I ran 8 crystals of space group R3m through SIESTA at the PBEsol+D3 level. The table gives their band gaps. I didn't relax the structures with the method used here. They had been relaxed with r2SCAN beforehand. The mean atomic mass follows from the formula alone. The calculations don't give it.

| crystal | mean atomic mass (u) | band gap (eV) |
|---|---|---|
| GaInAs2 | 84 | 0.000 |
| In5SbP2N2 | 79 | 0.000 |
| AlIn4P4N | 62 | 0.000 |
| Ga3InN4 | 48 | 0.622 |
| InGaZnO4 | 45 | 1.248 |
| MgGaInO4 | 39 | 2.037 |
| AlB4P4N | 21 | 1.037 |
| SiC | 20 | 1.872 |

There is a rough inverse trend. A higher mean atomic mass mostly comes with a smaller band gap. AlB4P4N and InGaZnO4 are a counterexample. With 45 u against 21 u, InGaZnO4 has the higher mean atomic mass. But its band gap is larger: 1.248 eV, against 1.037 eV for AlB4P4N. I split the table. The 4 crystals that contain nitrogen average 0.415 eV in band gap. The remaining ones average 1.289 eV.

Keep in mind that PBEsol+D3 tends to give smaller band gaps than measurements do.